**Crystals that contain molybdenum, elastic constant C11, transverse speed of sound and mean nearest-neighbour distance**

The table below holds the elastic constant C11, transverse speed of sound and mean nearest-neighbour distance for 8 crystals that contain molybdenum. All values are computed with HSE06 in the unnamed plane-wave code.

| crystal | C11 (GPa) | transverse speed of sound (km/s) | mean nearest-neighbour distance (Å) |
|---|---|---|---|
| Nb5WMo4 (P4/mmm) | 412 | 2.67 | 2.77 |
| NbMo3 (Fm-3m) | 490 | 3.40 | 2.74 |
| Al10WMo (P312) | 262 | 4.66 | 2.74 |
| NbRuMo2 (P4/mmm) | 391 | 3.09 | 2.72 |
| Al5Mo (R32) | 229 | 4.78 | 2.71 |
| CoMo2 (I4/mcm) | 473 | 3.49 | 2.47 |
| TiMo3N4 (P-3m1) | 633 | 5.23 | 2.14 |
| VMo3N4 (P-3m1) | 686 | 5.45 | 2.12 |

Crystals with a larger mean nearest-neighbour distance mostly have a lower transverse speed of sound. Against this tendency, the transverse speed of sound of Al10WMo (4.66 km/s) is higher than that of NbRuMo2 (3.09 km/s), although Al10WMo has a larger mean nearest-neighbour distance (2.74 Å against 2.72 Å). For NbRuMo2 I get a mean nearest-neighbour distance of 2.72 Å and for Al5Mo one of 2.71 Å, nearly the same. The transverse speed of sound, however, is 3.09 km/s for NbRuMo2 and 4.78 km/s for Al5Mo.